## Mean nearest-neighbour distance and band gap for a set of crystals of three elements

For 17 crystals of three elements I computed the mean nearest-neighbour distance and band gap with vdW-DF-cx in SIESTA, and the results are collected in the table below.

| crystal | structure | mean nearest-neighbour distance (Å) | band gap (eV) |
|---|---|---|---|
| CaTiO3 | cubic perovskite | 2.09 | 1.89 |
| ZrSiC2 | P6_3mc | 1.99 | 0.81 |
| Cd4TeSe3 | Cm | 2.66 | 0.47 |
| GaInSe2 | P3m1 | 2.59 | 0.35 |
| Ag2CO3 | C2/m | 1.70 | 0.19 |
| Na2NiO2 | P-3m1 | 2.14 | 0.00 |
| Zr3HfSi4 | Pm | 2.60 | 0.00 |
| Ta4BrN | P4mm | 2.48 | 0.00 |
| VWS4 | Cm | 2.37 | 0.00 |
| NiIrSi | half-Heusler | 2.39 | 0.00 |
| WMoN2 | Pmm2 | 2.17 | 0.00 |
| Ga4SiPb | R3m | 2.72 | 0.00 |
| TiCu2W | P4mm | 2.59 | 0.00 |
| Nb2PdS6 | C2/m | 2.41 | 0.00 |
| Ti3WO8 | P2/m | 1.95 | 0.00 |
| ZrTiGe2 | P4/mmm | 2.66 | 0.00 |
| ZrVSi2 | Immm | 2.57 | 0.00 |

The mean nearest-neighbour distance spans from 1.70 Å for Ag2CO3 up to 2.72 Å for Ga4SiPb. Comparing the band gap with the mean nearest-neighbour distance row by row, no consistent pattern shows up.